A look at formation energy, density, minimum direct gap and effective electron mass in crystals that contain selenium

For 18 crystals that contain selenium, we calculated the formation energy, density, minimum direct gap and effective electron mass. The calculations used PBE and were carried out in VASP 6.6.1.

| crystal | formation energy (eV/atom) | density (g/cm³) | minimum direct gap (eV) | electron mass (mₑ) |
|---|---|---|---|---|
| CdPb6Te5Se2 (R3m) | −0.3153 | 5.88 | 1.1 | 0.64 |
| Mg5TeSe2S2 (I-4m2) | −1.2228 | 2.94 | 2.0 | 0.21 |
| Zn2Cd2TeSe3 (Pmm2) | −0.5908 | 5.33 | 0.4 | 0.06 |
| Zn3Cd5SeS7 (R3m) | −0.6661 | 4.54 | 1.1 | 0.12 |
| Sr3Se2S (P-6m2) | −2.0251 | 4.14 | 2.6 | 0.62 |
| Zn3HgSe2S2 (Cm) | −0.5670 | 5.47 | 0.6 | 0.08 |
| Mg3Zn4Se5S2 (R3m) | −0.9616 | 3.94 | 1.5 | 0.15 |
| LiPSe2 (Cc) | −0.5247 | 3.70 | 1.0 | 0.39 |
| Mg3Cd5SeS7 (R3m) | −0.9071 | 3.83 | 1.4 | 0.18 |
| Ba4TeSe3 (Pm-3m) | −1.9902 | 4.89 | 1.9 | 0.41 |
| Mg3HgSe2S2 (Cm) | −1.0404 | 3.99 | 1.3 | 0.16 |
| Mg2Zn3Se5 (R3m) | −0.9123 | 4.26 | 1.5 | 0.12 |
| Zn2Pb2TeSe3 (Fmm2) | −0.4219 | 5.79 | 0.7 | 0.28 |
| ZnSn3Te3Se (R3m) | −0.2346 | 4.64 | 0.7 | 0.62 |
| MgZnCd3Te4Se (C222) | −0.5643 | 5.09 | 0.9 | 0.09 |
| Cd2PbSe2S (Imm2) | −0.5270 | 5.40 | 1.7 | 0.38 |
| La4Se3N2 (Pnnm) | −1.8584 | 5.76 | 1.5 | 1.07 |
| Zn5Cd3Se3S5 (Cm) | −0.6870 | 4.68 | 1.1 | 0.12 |

Of all the crystals here, ZnSn3Te3Se has the highest formation energy, at −0.2346 eV/atom. Sr3Se2S has the lowest, at −2.0251 eV/atom. The formation energy and the minimum direct gap mostly pull in opposite directions. A higher formation energy usually comes with a smaller minimum direct gap.

CdPb6Te5Se2 and Zn2Cd2TeSe3 break the pattern. The formation energy of CdPb6Te5Se2, −0.3153 eV/atom, is higher than the −0.5908 eV/atom of Zn2Cd2TeSe3. Even so, its minimum direct gap is larger: 1.1 eV against 0.4 eV. Among the crystals, 3 contain lead. Their mean formation energy is −0.4214 eV/atom, compared with −0.9835 eV/atom for the others.